Distance to the site's neighbours, change in volume per atom and density of states near the Fermi level for a set of point defects in crystals that contain phosphorus

For 9 point defects in crystals that contain phosphorus, the distance to the site's neighbours, change in volume per atom and density of states near the Fermi level were calculated with r2SCAN in VASP, and the results are collected in the table.

| crystal | crystal structure | defect | mean distance to neighbours (Å) | change in volume (%) | DOS within 0.4 eV of the Fermi level (states/eV per atom) |
|---|---|---|---|---|---|
| B7P3N4 | R3m | 8.33% C | 1.6629 | 0.10 | 0.03 |
| AlGaPN | Pmm2 | 25% O | 2.2301 | -4.56 | 0.11 |
| InPd5P | P4/mmm | 16.7% As | 2.4829 | 0.73 | 0.20 |
| Sr2Cu6P5 | I4/mmm | As-doped, cell of 26 atoms | 2.5060 | 1.34 | 0.20 |
| Nb2PC | P6_3/mmc | B-doped, cell of 32 atoms | 2.2666 | 0.40 | 0.32 |
| WP | WC type | 25% S | 2.4583 | 0.06 | 0.35 |
| Ta2WMoP4 | Cm | 8.33% As | 2.5516 | 0.88 | 0.40 |
| TaWMo2P4 | Amm2 | 8.33% S | 2.4702 | -0.04 | 0.44 |
| LiFeP | P4/nmm | 25% Sb | 2.4753 | 8.56 | 0.49 |

The distance to the site's neighbours generally follows the change in volume per atom. A larger change in volume per atom usually comes with a larger distance to the site's neighbours, though not in every case. One counterexample is B7P3N4 with 8.33% C, whose change in volume per atom of 0.10 % is larger than that of TaWMo2P4 with 8.33% S (-0.04 %), although its distance to the site's neighbours, 1.6629 Å, is smaller than the 2.4702 Å of TaWMo2P4 with 8.33% S. The same holds for LiFeP with 25% Sb and Ta2WMoP4 with 8.33% As: although LiFeP with 25% Sb has a larger change in volume per atom, 8.56 % compared with 0.88 %, its distance to the site's neighbours (2.4753 Å) is smaller than that of Ta2WMoP4 with 8.33% As (2.5516 Å).